Here we give the volume per atom and Young's modulus for 9 crystals of two elements. These are calculated values, obtained with revPBE in VASP.

\begin{tabular}{lrrr}
\hline
crystal & structure & volume per atom (Å³) & Young's modulus (GPa) \\
\hline
VC & rock salt & 9.1 & 506 \\
TiN & rock salt & 9.7 & 446 \\
TiC & rock salt & 10.3 & 420 \\
ZrC & rock salt & 13.2 & 381 \\
ZrN & rock salt & 12.3 & 367 \\
ScN & rock salt & 11.7 & 356 \\
TaZn2 & cubic Laves & 15.2 & 223 \\
CoSi2 & fluorite & 13.0 & 172 \\
HfZn2 & cubic Laves & 16.9 & 142 \\
\hline
\end{tabular}

VC has the highest Young's modulus in the set, at 506 GPa, while the lowest Young's modulus belongs to HfZn2, at 142 GPa. In this set, a higher Young's modulus generally comes with a smaller volume per atom, although the relation is not strict. Compare ZrC and ScN. The Young's modulus of ZrC (381 GPa) is higher than that of ScN (356 GPa), but the volume per atom of ZrC (13.2 Å³) is larger than that of ScN (11.7 Å³). If we split the table into crystals that have the rock-salt structure and those that do not, the 6 in the first group have a mean Young's modulus of 413 GPa and the rest a mean of 179 GPa.